### Point defects in crystals that contain nitrogen, distance to the site's neighbours and change in volume per atom

Computed with SevenNet-0 (SevenNet 0.13.0): distance to the site's neighbours and change in volume per atom for 16 point defects in crystals that contain nitrogen.

| crystal | crystal structure | defect | mean distance to neighbours (Å) | change in volume (%) |
|---|---|---|---|---|
| AlGa5N6 | Cm | Si-doped, cell of 48 atoms | 1.7906 | -0.57 |
| Al5InN6 | P3m1 | Si-doped, cell of 48 atoms | 1.8223 | -0.53 |
| Si3Ge3N8 | P-6 | Al-doped, cell of 28 atoms | 1.8507 | 0.31 |
| AlIn3N4 | P3m1 | Ti-doped, cell of 32 atoms | 1.9530 | -1.65 |
| Zr3N4 | Fd-3m | 16.7% Al | 1.9869 | -4.02 |
| Ge5SnN8 | R-3m | 10% Ga | 1.9933 | 0.22 |
| MgMnMo2N4 | P-3m1 | 6.25% C | 2.0803 | -0.16 |
| B7PN6 | I-4m2 | 14.3% Ge | 2.0905 | 11.39 |
| GaAl3N4 | Pmc2_1 | In-doped, cell of 32 atoms | 2.1111 | 2.89 |
| InAlN2 | Cm | 6.25% O | 2.1266 | -0.10 |
| ZrTi4N5 | R-3m | 20% B | 2.1952 | 2.46 |
| TiTa2CN2 | Pm | 25% B | 2.2087 | 0.74 |
| Al2Ga3In3N8 | Cm | Hg-doped, cell of 32 atoms | 2.2662 | 3.58 |
| Mg2InSbN4 | Pmn2_1 | Ag-doped, cell of 64 atoms | 2.2797 | 0.65 |
| YIn3N4 | Pm-3m | Ge-doped, cell of 32 atoms | 2.6117 | 4.82 |
| Zr2HfTi2N5 | I4/mmm | 20% Cl | 2.8214 | 15.17 |

The distance to the site's neighbours ranges from 1.7906 Å for Si-doped AlGa5N6 to 2.8214 Å for Zr2HfTi2N5 with 20% Cl. The distance to the site's neighbours and the change in volume per atom tend to move together: larger distance to the site's neighbours, larger change in volume per atom.

Compare Ag-doped Mg2InSbN4 and B7PN6 with 14.3% Ge: the distance to the site's neighbours of Ag-doped Mg2InSbN4 is larger (2.2797 Å against 2.0905 Å), while its change in volume per atom is smaller (0.65 % against 11.39 %). Zr3N4 with 16.7% Al and Si-doped Al5InN6 also break the trend: Zr3N4 with 16.7% Al has the larger distance to the site's neighbours (1.9869 Å against 1.8223 Å), yet its change in volume per atom is smaller (-4.02 % against -0.53 %). The distance to the site's neighbours of B7PN6 with 14.3% Ge and InAlN2 with 6.25% O is nearly the same, 2.0905 Å vs 2.1266 Å, while the change in volume per atom is 11.39 % vs -0.10 %.